# Calculated density of states near the Fermi level, mean nearest-neighbour distance and work function for films with (001) faces

The numbers in this table are calculated, not measured: density of states near the Fermi level, mean nearest-neighbour distance and work function for 14 films with (001) faces, from PBEsol runs in Quantum ESPRESSO.

| crystal | crystal structure | film | DOS within 0.2 eV of the Fermi level (states/eV per atom) | mean nearest-neighbour distance (Å) | work function (eV) |
|---|---|---|---|---|---|
| HfTa2Si6(001) | C222 | 6.6 Å | 0.90 | 2.58 | 4.18 |
| ScSe(001) | rock salt | 5.4 Å | 0.52 | 2.68 | 3.47 |
| Hf3C2N(001) | I4/mmm | 20.6 Å | 0.18 | 2.24 | 3.43 |
| Ag(001) | fcc | 4.1 Å | 0.32 | 2.83 | 4.58 |
| Nb3CN2(001) | Immm | 9.4 Å | 0.47 | 2.12 | 3.49 |
| CoCu(001) | Pmmn | 20.1 Å | 0.90 | 2.42 | 4.47 |
| Hf2Au(001) | I4/mmm | 17.3 Å | 1.08 | 2.93 | 4.12 |
| IrGe(001) | – | 9 Å, Ge at the surface | 0.44 | 2.45 | 4.63 |
| Al3Ag(001) | C2/m | 9.6 Å | 0.36 | 2.72 | 4.15 |
| Fe(001) | bcc | 10.1 Å | 1.13 | 2.41 | 4.03 |
| NiSi(001) | P2_13 | 8.9 Å | 0.33 | 2.31 | 4.79 |
| ZnPt(001) | P2_13 | 9.7 Å | 0.38 | 2.53 | 4.96 |
| Ir(001) | fcc | 5.8 Å | 1.18 | 2.65 | 5.46 |
| LiFeO2(001) | I4_1/amd | 8.1 Å | 0.42 | 1.98 | 4.25 |

Of all crystals in the table, Ir(001) has the largest work function (5.46 eV) and Hf3C2N(001) the smallest work function (3.43 eV). There is no obvious pattern linking work function to mean nearest-neighbour distance among these crystals. ScSe(001) and Ir(001) have nearly the same mean nearest-neighbour distance (2.68 Å and 2.65 Å) but clearly different work functions: 3.47 eV and 5.46 eV.